Here are 15 films with (110) faces that contain niobium, each with its work function and density of states near the Fermi level. None of these numbers is measured. They come from PBEsol calculations that I ran in VASP. The structures themselves come from an earlier relaxation with PBE.

| crystal | crystal structure | film | work function (eV) | DOS within 0.2 eV of the Fermi level (states/eV per atom) |
|---|---|---|---|---|
| TiNbCN(110) | P4/mmm | 4.4 Å | 3.135 | 0.4 |
| TiNb(110) | – | 9 Å, Ti at the surface | 4.072 | 1.8 |
| Nb3Fe2(110) | – | 12 Å, Fe at the surface | 4.113 | 1.5 |
| Nb3Ag2(110) | – | 12 Å, Ag at the surface | 4.161 | 1.0 |
| NbN(110) | zinc blende | 11.8 Å | 4.370 | 0.5 |
| TaNb3(110) | Fm-3m | 4.7 Å | 4.555 | 1.4 |
| NbAlRu2(110) | Heusler | 8.7 Å | 4.583 | 0.6 |
| TiNbRu2(110) | – | 9 Å, Nb at the surface | 4.598 | 0.6 |
| Nb(110) | bcc | 18.7 Å | 4.598 | 1.4 |
| NbAl3Pt2(110) | Pmc2_1 | 7.4 Å | 4.608 | 0.5 |
| ScNbRu2(110) | – | 9 Å, Nb at the surface | 4.653 | 0.8 |
| NbW(110) | – | 9 Å, W at the surface | 4.772 | 0.9 |
| NbW2Si6(110) | C2/m | 8.6 Å | 4.799 | 0.4 |
| Ta2Nb3(110) | – | 12 Å, Ta at the surface | 4.824 | 1.6 |
| TaNb(110) | – | 9 Å, Ta at the surface | 4.834 | 1.5 |

I looked for a link between the work function and the density of states near the Fermi level in these crystals and did not find a clear one. TaNb(110) has the largest work function here (4.834 eV), while TiNbCN(110) sits at the other end with 3.135 eV. The work function barely separates TaNb3(110) (4.555 eV) from NbAl3Pt2(110) (4.608 eV). The density of states near the Fermi level does, at 1.4 states/eV per atom against 0.5 states/eV per atom. Splitting the table in two, I get a mean work function of 3.935 eV for the 3 crystals that contain titanium and of 4.572 eV for the rest.